We calculated the mean nearest-neighbour distances of 11 crystals that contain titanium with SevenNet-0 in SevenNet 0.13.0. The table collects the results. The column of mean atomic mass comes from the formula, not from the calculations.

| crystal | structure | mean nearest-neighbour distance (Å) | mean atomic mass (u) |
|---|---|---|---|
| TiAuPd | Cmme | 2.7174 | 117 |
| ZrHfTi2Se8 | C222 | 2.5818 | 83 |
| HfTiSn2O6 | Pmm2 | 2.0113 | 56 |
| Ti2GaFe3 | P6_3/mmc | 2.5112 | 55 |
| TiSiGe | F222 | 2.6134 | 50 |
| ZrHfTi2O8 | C2/m | 2.0280 | 41 |
| ZrHfTi2O8 | P-4m2 | 2.0024 | 41 |
| NaLaTi2O6 | Amm2 | 2.0516 | 35 |
| Ti4MnFeO8 | F-43m | 2.0304 | 31 |
| TiSi2SnO8 | Pmmn | 1.8207 | 29 |
| TiSiO4 | P-3m1 | 1.7006 | 23 |

A higher mean atomic mass mostly goes with a larger mean nearest-neighbour distance. Against this tendency, HfTiSn2O6 has a higher mean atomic mass than NaLaTi2O6 (56 u and 35 u) and still a smaller mean nearest-neighbour distance (2.0113 Å and 2.0516 Å). HfTiSn2O6 and Ti2GaFe3 have nearly the same mean atomic mass (56 u and 55 u) but clearly different values of mean nearest-neighbour distance (2.0113 Å and 2.5112 Å).